**Results for crystals of space group P-6m2: densities of states near the Fermi level**

The values below were calculated, not measured. They cover densities of states near the Fermi level for 8 crystals of space group P-6m2 and were obtained with LDA in ABINIT. These calculations used structures relaxed previously with rev-vdW-DF2. Mean atomic masses were taken from the formulas and were not a result of the calculations.

| crystal | mean atomic mass (u) | DOS within 0.2 eV of the Fermi level (states/eV per atom) |
|---|---|---|
| ZnSiN2 | 30.37 | 0.379 |
| InBN2 | 38.41 | 0.110 |
| BSbN2 | 40.15 | 0.476 |
| ZnGeN2 | 41.51 | 0.369 |
| VMoS4 | 45.86 | 0.448 |
| TaCrS4 | 60.20 | 0.426 |
| TiReS4 | 60.39 | 0.706 |
| GeSn2C | 80.52 | 0.660 |

The density of states near the Fermi level ranged from 0.110 states/eV per atom for InBN2 to 0.706 states/eV per atom for TiReS4. Where the density of states near the Fermi level was higher, the mean atomic mass was mostly higher too. The comparison of BSbN2 with TaCrS4 ran the other way. With 0.476 states/eV per atom against 0.426 states/eV per atom, BSbN2 had the higher density of states near the Fermi level, yet its mean atomic mass of 40.15 u was lower than the 60.20 u of TaCrS4.